Each row of the table is one of 17 crystals of four elements. The columns hold maximum zone-centre phonon frequency without LO shift, Young's modulus, elastic constant C13 and minimum optical phonon frequency. These were obtained from calculations with PET-MAD-S 1.6 in UPET 0.3.1.

```
crystal              max. phonon at Γ, no LO shift (cm⁻¹)  Young's modulus (GPa)  C13 (GPa)  min. optical phonon at Γ (cm⁻¹)
Cs2AgAsBr6 (P4/mmm)                                168.19                  31.41      11.81                           −79.05
Zn3HgTe2S2 (P3m1)                                  316.71                  60.87      32.67                            18.51
CdHgTeS (P3m1)                                     236.15                  35.61      32.67                            27.24
GaIn4As3P2 (R3m)                                   344.68                  75.21      34.36                            34.10
SrAgHSe (P4/nmm)                                   894.30                  63.32      33.24                            34.13
NaCaLaCl6 (P312)                                   267.81                  30.49      21.42                            37.50
Si3Ge3Sn2C2 (R3m)                                  734.99                 113.20      53.93                            43.76
Al2InBAs4 (R3m)                                    623.76                  96.76      39.25                            45.64
Ti3Al2W3C4 (P-3m1)                                 652.54                 295.56     134.60                            55.48
Al3Ga2As4P (I-4m2)                                 431.97                 102.76      49.91                            63.63
Ba2Cu2CS (P-6m2)                                   301.00                  36.62      25.34                            66.87
BaRh2AsP (I4mm)                                    331.12                 100.95      44.68                            73.86
Li5GaTeN2 (P4/mmm)                                 826.51                  60.29      19.83                            84.51
Hf2CuAuSi4 (P-4m2)                                 338.72                 189.83      89.13                            87.24
Ta2NbCN2 (P-6m2)                                   699.18                 444.59     131.44                           100.58
TiTaAlRu (P4mm)                                    312.31                 159.86     123.48                           110.39
Al2GaAsN2 (I-4m2)                                  626.20                 169.32     111.86                           144.80
```

For Ti3Al2W3C4, the elastic constant C13 is 134.60 GPa. No other crystal in the table reaches this value. At the other end, Cs2AgAsBr6 has the lowest elastic constant C13, 11.81 GPa. The Young's modulus and the elastic constant C13 mostly rise together. Where the Young's modulus is higher, the elastic constant C13 is usually higher too. Li5GaTeN2 and CdHgTeS are an example of an exception. Although the Young's modulus of Li5GaTeN2 is higher, at 60.29 GPa against 35.61 GPa, its elastic constant C13 is lower, at 19.83 GPa against 32.67 GPa. Another exception is Hf2CuAuSi4 compared with TiTaAlRu. Hf2CuAuSi4 has the higher Young's modulus, at 189.83 GPa against 159.86 GPa. Its elastic constant C13 is nonetheless lower, at 89.13 GPa against 123.48 GPa. The 5 crystals that contain aluminium have a mean elastic constant C13 of 91.82 GPa. The other crystals have a mean elastic constant C13 of 44.21 GPa. Negative entries in the phonon table denote imaginary frequencies. An imaginary frequency means the structure is not stable in this form.